### Computed volume per atom and net spin moment per atom outside the frozen 4f shells of crystals that contain thulium

Below are PBE values of volume per atom and net spin moment per atom outside the frozen 4f shells for 10 crystals that contain thulium, obtained with VASP.

| crystal | structure | volume per atom (Å³) | net moment per atom, without frozen 4f (μB) |
|---|---|---|---|
| TmAlFe6Au3 | R-3c | 16.79 | 1.4 |
| Tm4Ga6NiSn6 | Im-3m | 21.88 | 0.0 |
| Tm4CrGa6Sn6 | Im-3m | 21.78 | 0.1 |
| TmNi4B | P6/mmm | 12.15 | 0.0 |
| Tm2TlCo2 | Pmc2_1 | 19.56 | 0.0 |
| TmFe2Ni | P6_3/mmc | 14.74 | 1.1 |
| Tm3Mn8In | P6_3/mmc | 16.68 | 0.9 |
| Dy2TmMn2Si3 | Cmcm | 18.96 | 0.0 |
| Tm3Fe4Si4 | Immm | 15.87 | 0.0 |
| Tm3Mn3C | P2_1/c | 19.15 | 0.4 |

Net spin moment per atom outside the frozen 4f shells and volume per atom show no clear relation in this table. The mean volume per atom is 15.80 Å³ for the 3 crystals that contain iron and 18.59 Å³ for all others. The volume per atom is largest for Tm4Ga6NiSn6, at 21.88 Å³, and smallest for TmNi4B, at 12.15 Å³.